For 6 crystals that contain tantalum, the band gaps below were calculated with MGGAC in VASP. Before these calculations, each structure was relaxed with HSE06. The mean atomic mass is not a calculated result but follows from the formula.

```
crystal,structure,mean atomic mass (u),band gap (eV)
Ba2ScTaO6,Fm-3m,59.7,3.86
Ba2LaTaO6,C2/m,69.1,4.30
Li3TaO4,I-43m,33.2,5.24
Ba2YTaO6,C2/m,64.1,4.29
Ba2TaBiO6,C2/m,76.1,2.84
YTaO4,P2/c,55.6,4.80
```

Crystals with a higher mean atomic mass mostly have a smaller band gap. Compare Ba2LaTaO6 and Ba2ScTaO6: the mean atomic mass is 69.1 u against 59.7 u, the band gap 4.30 eV against 3.86 eV, so Ba2LaTaO6 combines a higher mean atomic mass with a band gap that is larger. Li3TaO4 has the largest band gap in the table (5.24 eV), and Ba2TaBiO6 has the smallest (2.84 eV).